Summary of ionisation energy, electron affinity, band gap and surface energy for films with (010) faces that contain phosphorus

For 12 films with (010) faces that contain phosphorus we calculated the ionisation energy, electron affinity, band gap and surface energy with PBEsol, running VASP, and the results are summarised below.

| crystal | crystal structure | film | ionisation energy (eV) | electron affinity (eV) | band gap (eV) | surface energy (J/m²) |
|---|---|---|---|---|---|---|
| OsP2(010) | Pnnm | 11.8 Å | 5.4 | 4.913 | 0.5 | 2.14 |
| RuP2(010) | Pnnm | 11.7 Å | 5.5 | 5.014 | 0.4 | 1.89 |
| Al2GaAsP2(010) | Imm2 | 11.7 Å | 5.3 | 4.357 | 1.0 | 1.02 |
| GaAlP2(010) | Pmc2_1 | 20.0 Å | 5.4 | 3.897 | 1.5 | 0.89 |
| Al3Ga2P4N(010) | Cm | 7.4 Å | 5.6 | 4.146 | 1.4 | 0.87 |
| Al5InAs3P3(010) | Cm | 17.9 Å | 5.3 | 4.459 | 0.9 | 0.84 |
| Ga5InP6(010) | Cm | 11.7 Å | 5.3 | 4.359 | 1.0 | 0.84 |
| AlInAsP(010) | Cc | 12.2 Å | 5.3 | 4.161 | 1.2 | 0.74 |
| Al5As3P2(010) | Cm | 4.0 Å | 5.8 | 3.821 | 2.0 | 0.72 |
| AlGa2InP4(010) | Cm | 3.9 Å | 5.8 | 3.842 | 1.9 | 0.63 |
| In4SbAsP2(010) | Cm | 6.4 Å | 5.0 | 4.603 | 0.4 | 0.57 |
| Ga5SbAs2P2(010) | Cm | 4.0 Å | 5.2 | 3.722 | 1.5 | 0.56 |

On the whole, the band gap is smaller where the electron affinity is larger. Not every pair fits. AlGa2InP4(010) has an electron affinity of 3.842 eV and Ga5SbAs2P2(010) one of 3.722 eV, yet the band gap of AlGa2InP4(010) (1.9 eV) is larger than that of Ga5SbAs2P2(010) (1.5 eV). Splitting the table, the 7 crystals that contain aluminium give a mean band gap of 1.4 eV, the remainder 0.8 eV.